Calculations with PET-OMat-S in UPET provided the elastic constant C33, minimum optical phonon frequency and elastic constant C13 of 13 crystals of space group I-4, which are listed in the table below.

| crystal | C33 (GPa) | min. optical phonon at Γ (cm⁻¹) | C13 (GPa) |
|---|---|---|---|
| NaLaW2Se8 | 38.1 | 21 | 23 |
| In2HgS4 | 41.4 | 48 | 22 |
| LiAl2AgTe4 | 44.3 | 39 | 28 |
| LiIn2AgSe4 | 48.0 | 40 | 30 |
| GaCuHg2Te4 | 52.9 | 27 | 32 |
| CoAg2SiTe4 | 55.8 | 36 | 39 |
| LiIn2AgS4 | 57.1 | 51 | 36 |
| AlInCu2Te4 | 62.2 | 48 | 38 |
| GaCuHg2Se4 | 63.1 | 30 | 42 |
| GaCu2BiSe4 | 72.3 | 44 | 45 |
| GaCuHg2S4 | 77.1 | 39 | 51 |
| CaLa4HgSe8 | 90.0 | 16 | 28 |
| Hf2VAlO8 | 303.1 | 122 | 125 |

Among these crystals, Hf2VAlO8 has the highest elastic constant C33, at 303.1 GPa, and NaLaW2Se8 the lowest, at 38.1 GPa. The elastic constant C13 and the elastic constant C33 tend to rise together: where the elastic constant C13 is higher, the elastic constant C33 is mostly higher too. CoAg2SiTe4 and CaLa4HgSe8 run against this tendency. CoAg2SiTe4 has the higher elastic constant C13 of the two (39 GPa and 28 GPa), while its elastic constant C33 is lower (55.8 GPa and 90.0 GPa). The elastic constant C33 falls steadily along the series GaCuHg2S4 77.1 GPa, GaCuHg2Se4 63.1 GPa, GaCuHg2Te4 52.9 GPa, in which one element descends its group of the periodic table. Averaged over the 3 crystals that contain aluminium, the elastic constant C33 is 136.5 GPa. For the remaining crystals the mean is 59.6 GPa.